### Crystals that contain oxygen: computed maximum atomic spin moment and density of states near the Fermi level

Using VASP at the r2SCAN level, we obtain the maximum atomic spin moment and density of states near the Fermi level of 19 crystals that contain oxygen, listed in the table. The structures come from a prior relaxation with PBE. The column for the mean atomic mass follows from each formula and needs no calculation.

| crystal | structure | mean atomic mass (u) | max. spin moment of an atom (μB) | DOS within 0.2 eV of the Fermi level (states/eV per atom) |
|---|---|---|---|---|
| VCrO4 | Cmmm | 28 | 2.50 | 0.3 |
| TiFeO3 | R-3 | 30 | 3.71 | 0.2 |
| TiNbO4 | I-4m2 | 34 | 0.51 | 0.4 |
| SrVO3 | cubic perovskite | 37 | 1.02 | 0.3 |
| Y2MnCrO6 | P-6m2 | 38 | 3.72 | 0.1 |
| HfV2O6 | C222 | 42 | 1.00 | 0.2 |
| InCoO3 | P6_3/mmc | 44 | 2.84 | 0.9 |
| Al2RuBiO6 | R3 | 46 | 0.81 | 0.4 |
| BaCoCO2 | P4/mmm | 48 | 1.41 | 0.5 |
| LaFeO3 | cubic perovskite | 49 | 3.61 | 0.3 |
| TiIn3O6 | R3 | 49 | 0.45 | 0.3 |
| TaVO4 | Cmmm | 49 | 1.83 | 0.3 |
| NdFeO3 | cubic perovskite | 50 | 3.52 | 1.4 |
| Sr2HfRuO6 | P4/mmm | 55 | 1.47 | 0.2 |
| Na2Ti2Sb2O | I4/mmm | 57 | 0.68 | 0.3 |
| BaSrHfRuO6 | F-43m | 60 | 1.44 | 0.3 |
| Ba2ZnOsO6 | Fm-3m | 63 | 1.39 | 0.5 |
| Sr2IrS2O2 | Imm2 | 66 | 0.57 | 0.3 |
| RuSnPb2O6 | I4/m | 73 | 1.48 | 0.3 |

We find no clear connection between the maximum atomic spin moment and the mean atomic mass here. Grouping the 3 crystals that contain iron gives a mean maximum atomic spin moment of 3.61 μB. Outside this group the mean is 1.45 μB. Among the crystals, Y2MnCrO6 reaches the largest maximum atomic spin moment with 3.72 μB, while TiIn3O6 shows the smallest maximum atomic spin moment with 0.45 μB.